Mean nearest-neighbour distance and band gap in films with (11-20) faces

The table below lists the mean nearest-neighbour distance and band gap of 8 films with (11-20) faces, all calculated with r2SCAN in VASP 6.6.1.

```json
[
  {"crystal": "Al3Ir(11-20)", "crystal structure": "R-3m", "film": "4.3 Å", "mean nearest-neighbour distance (Å)": 2.58, "band gap (eV)": 0.0},
  {"crystal": "NiS(11-20)", "crystal structure": "NiAs type", "film": "6.8 Å", "mean nearest-neighbour distance (Å)": 2.21, "band gap (eV)": 0.0},
  {"crystal": "BaAgF6(11-20)", "crystal structure": "R-3m", "film": "7.5 Å", "mean nearest-neighbour distance (Å)": 2.08, "band gap (eV)": 0.0},
  {"crystal": "Ag(11-20)", "crystal structure": "R-3m", "film": "7.2 Å", "mean nearest-neighbour distance (Å)": 2.81, "band gap (eV)": 0.0},
  {"crystal": "Ba2N(11-20)", "crystal structure": "R-3m", "film": "9.8 Å", "mean nearest-neighbour distance (Å)": 2.53, "band gap (eV)": 0.0},
  {"crystal": "CdO(11-20)", "crystal structure": "wurtzite", "film": "3.6 Å", "mean nearest-neighbour distance (Å)": 2.21, "band gap (eV)": 1.5},
  {"crystal": "In3AsPN(11-20)", "crystal structure": "P3m1", "film": "4.0 Å", "mean nearest-neighbour distance (Å)": 2.30, "band gap (eV)": 1.8},
  {"crystal": "Cd2TeSe(11-20)", "crystal structure": "P3m1", "film": "4.4 Å", "mean nearest-neighbour distance (Å)": 2.63, "band gap (eV)": 2.6}
]
```

Knowing the mean nearest-neighbour distance of a crystal here tells us little about its band gap. The mean nearest-neighbour distance ranges from 2.08 Å for BaAgF6(11-20) up to 2.81 Å for Ag(11-20).